The table lists the density of states near the Fermi level, minimum optical phonon frequency and Fermi velocity of 7 crystals of space group Immm that contain silicon. All values were calculated with PBEsol in the unnamed code.

```
crystal,DOS within 0.2 eV of the Fermi level (states/eV per atom),min. optical phonon at Γ (cm⁻¹),mean Fermi velocity (×10⁵ m/s)
TiSi2,0.457,222.07,5.95
HfSi2,0.558,168.73,5.79
TaNbSi2,0.469,-80.64,7.52
HfNbSi2,0.401,64.81,6.30
ZrNbSi2,0.452,79.71,6.05
TiNbSi2,0.489,71.45,5.25
NbWSi2,0.554,-127.91,6.83
```

The minimum optical phonon frequency is highest for TiSi2 (222.07 cm⁻¹). It is lowest for NbWSi2 (-127.91 cm⁻¹). Crystals with a higher minimum optical phonon frequency mostly have a lower Fermi velocity. This is a tendency, not a strict rule.

One exception is TiSi2 against TiNbSi2. TiSi2 has the higher minimum optical phonon frequency (222.07 cm⁻¹ against 71.45 cm⁻¹). Yet its Fermi velocity is higher: 5.95 ×10⁵ m/s against 5.25 ×10⁵ m/s. In TiNbSi2 71.45 cm⁻¹, ZrNbSi2 79.71 cm⁻¹, HfNbSi2 64.81 cm⁻¹, one element moves down its group. The minimum optical phonon frequency rises at some steps and falls at others. Read the negative entries in this table as imaginary phonon frequencies. Such frequencies indicate that the crystal is not stable in the given structure.